6 crystals that contain iron, maximum zone-centre phonon frequency without LO shift, mean nearest-neighbour distance and net spin moment per atom. All values calculated with AM05 in SIESTA 5.4.2.

```
crystal,"max. phonon at Γ, no LO shift (cm⁻¹)",mean nearest-neighbour distance (Å),net moment per atom (μB)
FeBr2 (rutile),201.25,2.5465,1.33
FePd (CsCl type),185.53,2.5955,1.70
FeCl2 (rutile),299.78,2.4081,1.33
Fe3Pt (Cu3Au type),292.53,2.5916,1.99
Fe3Ni (Cu3Au type),315.79,2.4536,1.41
FeNi (P4/mmm),309.11,2.4696,1.58
```

In most cases, the larger the net spin moment per atom, the larger the mean nearest-neighbour distance. One exception: Fe3Ni, with net spin moment per atom 1.41 μB, has a mean nearest-neighbour distance of 2.4536 Å, while FeBr2, with net spin moment per atom 1.33 μB, has 2.5465 Å. So Fe3Ni has the larger net spin moment per atom but its mean nearest-neighbour distance is smaller.